**Results for crystals that contain aluminium: band gaps**

For 8 crystals that contain aluminium, the band gaps were computed at the GLLB-SC level with GPAW 26.7.0. The table gives the results. Before these calculations, all structures were relaxed with a different method, r2SCAN. No calculation was needed for the mean atomic mass, which follows from the formula.

```
crystal    structure  mean atomic mass (u)  band gap (eV)
AlGa2P3         P3m1                  43.2            2.7
GaAlP2         I-42d                  39.7            2.7
AlGa2N3         P3m1                  34.7            3.8
AlPO4         C222_1                  20.3           10.0
Al2GaInN4         Cm                  36.8            3.3
Al2CdS4          I-4                  42.1            4.8
AlGa2Sb3        P3m1                  88.6            0.6
AlGa2As3        P3m1                  65.2            1.4
```

The band gap is largest for AlPO4 at 10.0 eV and smallest for AlGa2Sb3 at 0.6 eV. The table shows a tendency for the mean atomic mass to drop as the band gap rises. Compare Al2CdS4 and Al2GaInN4: the band gap is 4.8 eV for Al2CdS4 and 3.3 eV for Al2GaInN4, while the mean atomic mass is 42.1 u and 36.8 u. Against the tendency, the mean atomic mass of Al2CdS4 is higher. Each step in AlGa2N3 3.8 eV, AlGa2P3 2.7 eV, AlGa2As3 1.4 eV, AlGa2Sb3 0.6 eV takes one element one period further down its group, and each step lowers the band gap.